# Screening of point defects in crystals that contain yttrium by gap between filled and empty levels and outward shift of the neighbours

We ran r2SCAN calculations in VASP for 9 point defects in crystals that contain yttrium. The table gives the resulting gap between filled and empty levels and outward shift of the neighbours for each of them.

| crystal | crystal structure | defect | gap between filled and empty levels (eV) | mean outward shift of neighbours (Å) |
|---|---|---|---|---|
| YScIn2N4 | Pmm2 | N vacancy (site 3 of 4), cell of 31 atoms | 0.000 | 0.041 |
| YNbNi2Sn2 | R3m | Nb vacancy, cell of 23 atoms | 0.000 | -0.382 |
| YSc2N3 | C2/m | N vacancy (site 3 of 4), cell of 23 atoms | 0.000 | 0.056 |
| YNiSb | half-Heusler | Sb vacancy, cell of 23 atoms | 0.000 | 0.161 |
| LuYCl6 | P-6 | Cl vacancy (next to 8 Cl, 2 Lu and 1 Y), cell of 23 atoms | 0.660 | -0.018 |
| LaYO3 | P3m1 | O vacancy (4-fold site), cell of 29 atoms | 0.806 | -0.001 |
| YScAl2N4 | P2/m | Sc-on-Al antisite (site 2 of 2), cell of 32 atoms | 0.929 | 0.075 |
| YTaSi2O8 | I-4m2 | Si vacancy (site 1 of 2), cell of 35 atoms | 1.157 | 0.097 |
| Y2InN3 | P-3m1 | Y-on-In antisite, cell of 24 atoms | 1.418 | 0.014 |

Across this set, knowing the gap between filled and empty levels of a crystal says little about its outward shift of the neighbours.